## Computed minimum direct gap and ionisation energy for a set of films with (100) faces that contain phosphorus

For 7 films with (100) faces that contain phosphorus, the minimum direct gap and ionisation energy were calculated with PBE+D3(BJ) using VASP 6.6.1, and the results are given below. The geometries are those obtained from an earlier relaxation with PBE.

```
crystal           crystal structure                    film  minimum direct gap (eV)  ionisation energy (eV)
AlPO4(100)                      I-4                  10.2 Å                      3.8                   8.382
Al2InP3(100)                 Cmc2_1                   6.0 Å                      1.7                   5.822
SrZnPF(100)                       –  8 Å, Zn at the surface                      1.3                   3.868
In5AsP4(100)                   Imm2                   8.5 Å                      1.1                   5.158
In3AsP2(100)                  I-4m2                   8.5 Å                      1.0                   5.073
Al3Ga2As3P2(100)               Imm2                   6.0 Å                      0.7                   5.350
Sr2ZnCdP2F2(100)                  –  8 Å, Cd at the surface                      0.5                   3.514
```

For most crystals in the table, a higher ionisation energy is accompanied by a larger minimum direct gap. An exception to this tendency is Al3Ga2As3P2(100): its ionisation energy is higher than that of SrZnPF(100) (5.350 eV against 3.868 eV), yet its minimum direct gap is smaller (0.7 eV against 1.3 eV).

The average minimum direct gap differs between the 3 crystals that contain aluminium (2.1 eV) and the rest of the table (1.0 eV). The minimum direct gap ranges from 0.5 eV for Sr2ZnCdP2F2(100) to 3.8 eV for AlPO4(100).